## Lattice parameter c and mean nearest-neighbour distance for a set of crystals of the NiAs type

The following table gathers 7 crystals of the NiAs type, together with their lattice parameter c and mean nearest-neighbour distance as calculated at the SCAN level in VASP.

| crystal | c (Å) | mean nearest-neighbour distance (Å) |
|---|---|---|
| NiAs | 4.9628 | 2.41 |
| TiN | 5.1021 | 2.12 |
| HfN | 5.3898 | 2.25 |
| ZrN | 5.4800 | 2.29 |
| RhSn | 5.7006 | 2.67 |
| BeTe | 5.9692 | 2.67 |
| MgSe | 6.3867 | 2.73 |

As a rule, though not without exceptions, the crystals whose lattice parameter c is larger are also those whose mean nearest-neighbour distance is larger. Not every pair follows the trend. Compare HfN and NiAs: the lattice parameter c is 5.3898 Å for HfN and 4.9628 Å for NiAs, while the mean nearest-neighbour distance is 2.25 Å and 2.41 Å, so here the mean nearest-neighbour distance is smaller for the crystal whose lattice parameter c is larger. Going down the group in TiN 2.12 Å, ZrN 2.29 Å, HfN 2.25 Å, the mean nearest-neighbour distance follows no single direction. Of all the crystals here, MgSe has the largest mean nearest-neighbour distance (2.73 Å), while TiN has the smallest (2.12 Å).